Calculated maximum atomic spin moment and density of states near the Fermi level of crystals that contain oxygen

We consider here 18 crystals that contain oxygen, whose maximum atomic spin moment and density of states near the Fermi level were computed with PBE in GPAW and are listed in the table that follows.

```
crystal,structure,max. spin moment of an atom (μB),DOS within 0.2 eV of the Fermi level (states/eV per atom)
CrFeO3,R32,3.663,0.848
CoIrBi2O6,P4mm,2.155,0.694
LaTi2BiO6,P4/mmm,0.141,0.629
NaLaRu2O6,I-42m,1.246,0.543
TaRuO4,Cmmm,0.776,0.543
SrVZnO4,I4mm,0.680,0.501
ZnCuSn2O6,R3,0.617,0.447
Sr2PdIrO6,I4/m,1.210,0.418
BaCaRu2O6,Imm2,1.371,0.387
BaSrRu2O6,Imm2,1.340,0.381
Sr2ZrFeO6,Fm-3m,1.695,0.368
Ba2VRuO6,P4/mmm,0.957,0.347
ZrHfVO6,P3m1,1.064,0.339
Sr2VO4,I4/mmm,0.765,0.335
La2MnFeO6,R-3,3.433,0.322
LaTiRuSnO6,F-43m,0.760,0.322
MnFeSb2O6,R3,3.672,0.259
NbVO4,P-4m2,1.686,0.239
```

The extremes of density of states near the Fermi level are found in CrFeO3 (0.848 states/eV per atom) and NbVO4 (0.239 states/eV per atom). Within this table, the density of states near the Fermi level and the maximum atomic spin moment show no clear relation to one another.